**Computed minimum optical phonon frequency and estimated Vickers hardness for crystals that contain phosphorus**

For 14 crystals that contain phosphorus, we calculated the minimum optical phonon frequency and estimated Vickers hardness with PET-OMAD-S in UPET 0.3.1, and the results are collected in the table below.

| crystal | min. optical phonon at Γ (cm⁻¹) | estimated Vickers hardness (GPa) |
|---|---|---|
| B3SbAsP (Cm) | 138.05 | 15 |
| Al2GaP3 (P3m1) | 77.54 | 7 |
| Ga3AsPN (Imm2) | 74.39 | 7 |
| Al8AsP7 (Cm) | 62.27 | 5 |
| AlIn4As3P2 (C2) | 61.60 | 4 |
| Al4SbAsP2 (Cm) | 61.52 | 5 |
| Al4SbAs2P (Cm) | 60.02 | 5 |
| Al2In3P5 (I-4m2) | 54.85 | 5 |
| In4BP5 (Cm) | 53.76 | 5 |
| Ga3SbAsP (P3m1) | 46.51 | 5 |
| In8AsP7 (Cm) | 38.66 | 4 |
| In4As2PN (Pm) | 37.41 | 4 |
| Ga6Sb2AsP3 (P3m1) | 33.51 | 5 |
| Al2In4Sb2AsP3 (Cm) | 32.79 | 4 |

The minimum optical phonon frequency ranges from 32.79 cm⁻¹ for Al2In4Sb2AsP3 to 138.05 cm⁻¹ for B3SbAsP. There is a clear tendency for the minimum optical phonon frequency to be higher in crystals whose estimated Vickers hardness is higher. For Ga6Sb2AsP3 and AlIn4As3P2, the trend does not hold: the estimated Vickers hardness is 5 GPa for Ga6Sb2AsP3 and 4 GPa for AlIn4As3P2, whereas the minimum optical phonon frequency is 33.51 cm⁻¹ and 61.60 cm⁻¹, respectively, so the minimum optical phonon frequency of Ga6Sb2AsP3 is lower.

Some of these crystals exist only on paper, and calculations of this kind cannot tell whether all of them can be made.